Calculations with mBEEF in VASP provided the mean nearest-neighbour distance and formation energy of 17 crystals that contain hafnium, which are summarized in the table below.

| crystal | mean nearest-neighbour distance (Å) | formation energy (eV/atom) |
|---|---|---|
| Hf6Ta (I4/mmm) | 3.05 | 0.1307 |
| HfTi5Sn4 (P4/m) | 2.76 | -0.3186 |
| HfTiSi (P-62m) | 2.63 | -0.7229 |
| HfTi5Ge4 (P4/m) | 2.60 | -0.6810 |
| Hf3B2 (P4/mbm) | 2.26 | -0.4373 |
| Hf5NbB4 (P4/m) | 2.25 | -0.4830 |
| ZrHf3N4 (P4/mmm) | 2.24 | -1.8290 |
| Hf3TaN4 (P4/mmm) | 2.20 | -1.5641 |
| ZrHfTiN3 (P3m1) | 2.19 | -1.8122 |
| ZrHfRuN3 (P3m1) | 2.19 | -1.1304 |
| Hf3TiN4 (P4/mmm) | 2.18 | -1.8142 |
| Hf2Nb4C3 (C2/m) | 2.17 | -0.5986 |
| HfTaO4 (P-42_1m) | 2.03 | -3.1866 |
| HfVO4 (P-42_1m) | 1.94 | -3.1713 |
| HfGeO4 (I4_1/amd) | 1.80 | -2.8485 |
| Hf2SiGeO8 (I-4m2) | 1.75 | -3.1534 |
| HfSiO4 (I4_1/amd) | 1.70 | -3.4717 |

Among these crystals, Hf6Ta has the largest mean nearest-neighbour distance (3.05 Å), while HfSiO4 has the smallest (1.70 Å). There is a general tendency for the mean nearest-neighbour distance to be larger in crystals whose formation energy is higher. Against this trend, Hf2Nb4C3 has a higher formation energy than ZrHf3N4 (-0.5986 eV/atom versus -1.8290 eV/atom), and still the mean nearest-neighbour distance of Hf2Nb4C3 is smaller: 2.17 Å against 2.24 Å. The comparison of Hf5NbB4 with HfTiSi also runs against the tendency. Although the formation energy of Hf5NbB4 is higher (-0.4830 eV/atom against -0.7229 eV/atom), its mean nearest-neighbour distance of 2.25 Å is smaller than the 2.63 Å found for HfTiSi.